For 12 crystals that contain tellurium, the table lists mean nearest-neighbour distance, Poisson's ratio and elastic constant C12 as calculated at the r2SCAN level in VASP.

| crystal | mean nearest-neighbour distance (Å) | Poisson's ratio | C12 (GPa) |
|---|---|---|---|
| Bi2TeO2 (I4/mmm) | 2.56 | 0.309 | 68 |
| HgTe (zinc blende) | 2.85 | 0.345 | 35 |
| InCuTe2 (I-42d) | 2.65 | 0.310 | 41 |
| Sn2Te3Se (R-3m) | 2.87 | 0.314 | 26 |
| CrTe (rock salt) | 2.87 | 0.277 | 28 |
| InCdAsTe (R3m) | 2.69 | 0.314 | 33 |
| Cs4TeS (R-3m) | 3.60 | 0.351 | 10 |
| PtTe2 (Pa-3) | 2.74 | 0.368 | 80 |
| Cd2TeS (P3m1) | 2.63 | 0.358 | 39 |
| Cd2TeS (R3m) | 2.62 | 0.341 | 29 |
| In3AgSb2Te2 (P-4m2) | 2.81 | 0.323 | 24 |
| In2HgTe4 (I-42m) | 2.83 | 0.275 | 25 |

The Poisson's ratio ranges from 0.275 for In2HgTe4 to 0.368 for PtTe2. I see no clear relation between Poisson's ratio and elastic constant C12 in this table.